### Calculated mean nearest-neighbour distance, density of states near the Fermi level and work function for films with (110) faces that contain silver

The table lists mean nearest-neighbour distance, density of states near the Fermi level and work function for 9 films with (110) faces that contain silver, calculated with PBEsol in VASP 6.6.1.

```
crystal          crystal structure                     film  mean nearest-neighbour distance (Å)  DOS within 0.2 eV of the Fermi level (states/eV per atom)  work function (eV)
Al5NiAg2(110)                 Pmm2                    9.3 Å                                 2.57                                                      0.337                4.27
CdAgSb(110)           half-Heusler                   11.6 Å                                 2.80                                                      0.371                4.57
AgAu2Sn3(110)                    –  15 Å, Ag at the surface                                 2.94                                                      0.451                4.19
AgW2(110)                        –  13 Å, Ag at the surface                                 2.71                                                      0.636                4.60
ScAlCdAg(110)                F-43m                    4.7 Å                                 2.86                                                      0.737                4.14
ZrAgAu(110)                      –  10 Å, Ag at the surface                                 2.86                                                      0.743                4.43
Zr4CuAgPt2(110)                  –   9 Å, Ag at the surface                                 2.77                                                      0.912                3.85
TiAg(110)                   P4/nmm                    8.1 Å                                 2.77                                                      1.156                4.05
ScAg(110)                        –   7 Å, Sc at the surface                                 2.86                                                      1.221                3.59
```

A higher density of states near the Fermi level generally goes with a smaller work function in this set. Against this tendency, AgW2(110) has a higher density of states near the Fermi level than Al5NiAg2(110) (0.636 states/eV per atom against 0.337 states/eV per atom) and still a larger work function (4.60 eV against 4.27 eV). The tendency also fails for ZrAgAu(110) and AgAu2Sn3(110). With density of states near the Fermi level values of 0.743 states/eV per atom and 0.451 states/eV per atom, ZrAgAu(110) has the higher density of states near the Fermi level, yet its work function, 4.43 eV, is larger than that of AgAu2Sn3(110), 4.19 eV. AgW2(110) has the largest work function in the table, 4.60 eV. The smallest work function, 3.59 eV, belongs to ScAg(110).